The table below lists the formation energies of 7 crystals that contain titanium, calculated with r2SCAN in GPAW 26.7.0. Unlike the other columns, the mean atomic mass is derived from the formula alone and not from the calculations.

```
crystal,structure,formation energy (eV/atom),mean atomic mass (u)
TiWO5,Pmn2_1,-2.6445,45
Ti2AlBiO6,P4/mmm,-2.1876,43
Ti2O,CdI2 type,-1.9765,37
Ti2Al3PtRu4,R3m,-0.9389,78
Ti5Al10Ru,P4mm,-0.4889,38
Ti3Al,P6_3/mmc,-0.3085,43
Ti7CoCu8,Pmm2,-0.1014,56
```

For the crystals considered here, the formation energy and the mean atomic mass vary largely independently of each other. Taken as a group, the 3 crystals that contain oxygen have a mean formation energy of -2.2695 eV/atom, against -0.4594 eV/atom for the rest of the table. Of all crystals listed, Ti7CoCu8 shows the highest formation energy (-0.1014 eV/atom). At the other end of the range stands TiWO5, with -2.6445 eV/atom.